The table lists the Grüneisen parameter, lattice parameter c, basal-plane thermal expansion coefficient at 300 K and density of 6 crystals with the hcp structure, calculated with PBEsol in VASP.

| crystal | Grüneisen parameter at 300 K | c (Å) | basal-plane thermal expansion coefficient at 300 K (×10⁻⁶/K) | density (g/cm³) |
|---|---|---|---|---|
| Os | 2.190 | 4.311 | 4.2 | 22.7 |
| Lu | 0.849 | 5.369 | 5.7 | 10.4 |
| Ir | 2.538 | 4.408 | 6.2 | 22.6 |
| Tc | 2.415 | 4.355 | 7.4 | 11.6 |
| Ba | 0.588 | 7.098 | 16.7 | 3.9 |
| Sr | 0.976 | 6.884 | 21.1 | 2.8 |

The density ranges from 2.8 g/cm³ for Sr to 22.7 g/cm³ for Os. The lattice parameter c mostly falls as the density rises: a higher density tends to mean a smaller lattice parameter c. Exceptions exist. For Ir, the density is 22.6 g/cm³ and the lattice parameter c 4.408 Å, for Tc they are 11.6 g/cm³ and 4.355 Å, so the density of Ir is higher while its lattice parameter c is larger.